Survey of minimum optical phonon frequency and formation energy across crystals of space group F-43m

The following 10 crystals of space group F-43m were calculated with PBE. The program was VASP 6.6.1. The table shows their minimum optical phonon frequency and formation energy.

| crystal | min. optical phonon at Γ (cm⁻¹) | formation energy (eV/atom) |
|---|---|---|
| Mg2AlTl | 100.4 | 0.14 |
| AlCd2Ag | 65.2 | 0.13 |
| Li4NiF7 | -194.2 | -2.48 |
| AlCuWMo | 158.6 | 0.17 |
| TiAlCoMo | 139.9 | -0.03 |
| Mg2GaTl | 74.8 | 0.05 |
| Mg2InTl | 72.7 | 0.04 |
| NiCuAgBi | 81.0 | 0.27 |
| CsKTeCl6 | -27.9 | -1.31 |
| CaHfMoO6 | -176.1 | -2.70 |

- The minimum optical phonon frequency reaches its maximum for AlCuWMo and its minimum for Li4NiF7. The two values are 158.6 cm⁻¹ and -194.2 cm⁻¹.
- A trend is visible. Crystals with a higher formation energy mostly show a higher minimum optical phonon frequency.
- Compare AlCd2Ag and TiAlCoMo. The formation energy of AlCd2Ag is higher, at 0.13 eV/atom against -0.03 eV/atom. Yet its minimum optical phonon frequency is lower: 65.2 cm⁻¹ against 139.9 cm⁻¹.
- Going down the group in the series Mg2AlTl 100.4 cm⁻¹, Mg2GaTl 74.8 cm⁻¹, Mg2InTl 72.7 cm⁻¹, the minimum optical phonon frequency falls steadily.

By convention, imaginary phonon frequencies appear in the table with a negative sign. Such a frequency means that this form of the structure is not stable.